The table below lists the volume per atom, effective hole mass and effective electron mass of 12 crystals that contain arsenic, which I calculated with RPBE in GPAW 26.7.0.

```
crystal        structure  volume per atom (Å³)  hole mass (mₑ)  electron mass (mₑ)
Ga2AsP               R3m                 23.20            0.10                0.05
AlGa2As2P           Imm2                 23.48            0.16                0.07
Al2InSbAs2         I-4m2                 28.26            0.11                0.05
Li4Zn4As3P         P-43m                 17.89            0.13                0.06
Al3As2P             P3m1                 23.15            0.27                0.34
Al2AsP             F-43m                 22.67            0.28                0.33
Li4Zn4AsP3         P-43m                 16.92            0.20                0.14
Al5GaAs3P3          Pmm2                 22.75            0.26                0.31
LiZnAs      half-Heusler                 18.40            0.10                0.04
Li2Zn2AsP          P-4m2                 17.40            0.16                0.08
Al2AsP              Ima2                 22.67            0.28                0.32
Al2AsP               R3m                 22.67            0.28                0.34
```

Knowing the volume per atom of a crystal in this set tells me little about its effective hole mass. The 4 crystals that contain zinc have a mean volume per atom of 17.65 Å³. For the others the mean is 23.61 Å³.

As usual for RPBE, the densities are probably slightly too low because the volumes are slightly too large.